The densities of states near the Fermi level given here for 6 crystals of space group P-62m came from vdW-DF calculations run in SIESTA. All crystal structures came from an earlier relaxation with PBE. The column of mean atomic mass was derived from the chemical formula alone and was not calculated.

```
crystal  DOS within 0.2 eV of the Fermi level (states/eV per atom)  mean atomic mass (u)
FePtSb                                                        1.10                124.23
NbRuC                                                         0.59                 68.66
HfRuC                                                         0.47                 97.19
TiRuC                                                         0.63                 53.65
FeCuP                                                         0.52                 50.12
ZrRuC                                                         0.49                 68.10
```

Knowing the mean atomic mass of a crystal here gave no clear indication of its density of states near the Fermi level. The series TiRuC 0.63 states/eV per atom, ZrRuC 0.49 states/eV per atom, HfRuC 0.47 states/eV per atom differed in only one element, taken from successive rows of one group, and its density of states near the Fermi level decreased step by step. At the two ends of the range of density of states near the Fermi level stood FePtSb with 1.10 states/eV per atom and HfRuC with 0.47 states/eV per atom.